The values in the following table, the volume per atom, formation energy and band gap of 13 crystals that contain selenium, were obtained from PBE calculations in VASP. Compared with measurement, PBE usually underestimates band gaps. These results say nothing about whether every crystal listed can be synthesised, and some are known only as computed structures.

| crystal | structure | volume per atom (Å³) | formation energy (eV/atom) | band gap (eV) |
|---|---|---|---|---|
| Hg7Se5S2 | R3m | 29.72 | -0.1741 | 0.0 |
| CdHg3Se4 | P-43m | 30.58 | -0.3051 | 0.0 |
| HfTiSe4 | P-4m2 | 22.77 | -0.8737 | 0.0 |
| Nb2Se5 | I4/mmm | 40.27 | -0.3221 | 0.0 |
| Ge2Te2SeS | C2/m | 26.48 | -0.0281 | 0.0 |
| InCuSeS | P3m1 | 23.86 | -0.3856 | 0.0 |
| ZnHg2Te2Se | I-4m2 | 32.32 | -0.2654 | 0.0 |
| MgSnPb4Se2S4 | Pm | 26.29 | -0.6268 | 0.2 |
| MgHgSe2 | P6_3mc | 28.83 | -0.7118 | 0.2 |
| ZnCd3Te2SeS | Pmm2 | 30.25 | -0.5231 | 0.5 |
| LiPSe2 | Cc | 22.00 | -0.5247 | 0.9 |
| Rb3VSe4 | I-42m | 44.97 | -0.9751 | 1.3 |
| Ca2Zn2SeS3 | P3m1 | 26.35 | -1.2536 | 1.6 |

In this table, the formation energy and the volume per atom show no clear relation to each other. Among these crystals, LiPSe2 has the smallest volume per atom, 22.00 Å³, and Rb3VSe4 the largest, 44.97 Å³.